Calculated band gaps of crystals that contain aluminium

For 18 crystals that contain aluminium, the band gaps were calculated with HSE06@PBE in GPAW, and the results are collected in the following table. Relaxation of the crystal structures had been carried out with rev-vdW-DF2 before the present calculations were made. The mean atomic mass given in the table is not a result of the calculations but follows directly from the formula.

\begin{tabular}{lrrr}
\hline
crystal & structure & band gap (eV) & mean atomic mass (u) \\
\hline
AlBAs2 & Pmm2 & 0.89 & 47 \\
InAlN2 & Pmma & 1.66 & 42 \\
Al2SeS & P-6m2 & 1.99 & 41 \\
AlSbO3 & P4mm & 2.16 & 39 \\
GaAlN2 & C2/m & 2.63 & 31 \\
AlGaBN3 & P3m1 & 1.63 & 25 \\
Al2B2AsN3 & Pmm2 & 1.72 & 24 \\
AlGa2B3N6 & R3 & 3.51 & 24 \\
AlGaB2N4 & P3m1 & 1.32 & 22 \\
AlN & P6\_3/mmc & 2.94 & 20 \\
AlN & P-6m2 & 2.88 & 20 \\
Al5BN6 & P-62m & 3.38 & 19 \\
Al2BN3 & Amm2 & 3.78 & 18 \\
AlBN2 & P-62m & 3.78 & 16 \\
AlBN2 & C2/m & 4.29 & 16 \\
AlB2N3 & Amm2 & 4.48 & 15 \\
AlB5N6 & P-62m & 5.20 & 14 \\
AlB7N8 & Amm2 & 4.60 & 13 \\
\hline
\end{tabular}

As a rule, though not without exceptions, the crystals with the larger band gaps are those with the lower mean atomic masses. Comparison of AlSbO3 with AlGaB2N4 shows a departure from this pattern. The band gap of AlSbO3 is larger (2.16 eV compared with 1.32 eV), whereas its mean atomic mass is higher (39 u compared with 22 u). The mean band gap is 3.19 eV among the 15 crystals that contain nitrogen and 1.68 eV among the remaining ones. Among the crystals listed, AlB5N6 has the largest band gap, at 5.20 eV, whereas the smallest band gap, 0.89 eV, belongs to AlBAs2.